**Calculated volume per atom, transverse speed of sound and longitudinal speed of sound for crystals of three elements**

Below you will find 10 crystals of three elements, each with its volume per atom, transverse speed of sound and longitudinal speed of sound as calculated in VASP with PBE.

| crystal | volume per atom (Å³) | transverse speed of sound (km/s) | longitudinal speed of sound (km/s) |
|---|---|---|---|
| TiMoN2 (P-6m2) | 9.9 | 5.43 | 9.1 |
| VAlO4 (Cmmm) | 9.5 | 5.28 | 9.3 |
| HfTi2C3 (I4/mmm) | 11.1 | 4.75 | 7.8 |
| Y4PN3 (Pm-3m) | 16.9 | 4.27 | 6.9 |
| GaInN2 (P-4m2) | 13.8 | 3.35 | 6.1 |
| CaLiMg2 (P4/mmm) | 25.8 | 3.33 | 5.6 |
| InBiN2 (P4/mmm) | 15.3 | 2.74 | 4.9 |
| TiOsTe (half-Heusler) | 19.6 | 2.42 | 4.8 |
| CsK3Cl4 (Pm-3m) | 36.2 | 1.87 | 3.4 |
| Mg4PBr5 (P-62m) | 29.1 | 1.85 | 3.7 |

The longitudinal speed of sound and the volume per atom mostly move in opposite directions here, with a higher longitudinal speed of sound usually meaning a smaller volume per atom. An example that does not fit is Y4PN3, whose longitudinal speed of sound of 6.9 km/s is higher than the 6.1 km/s of GaInN2, while its volume per atom, at 16.9 Å³, is larger than the 13.8 Å³ of GaInN2. The volume per atom is largest for CsK3Cl4 (36.2 Å³) and smallest for VAlO4 (9.5 Å³). Among the 4 crystals that contain nitrogen, the volume per atom averages 14.0 Å³, while the other crystals average 21.9 Å³.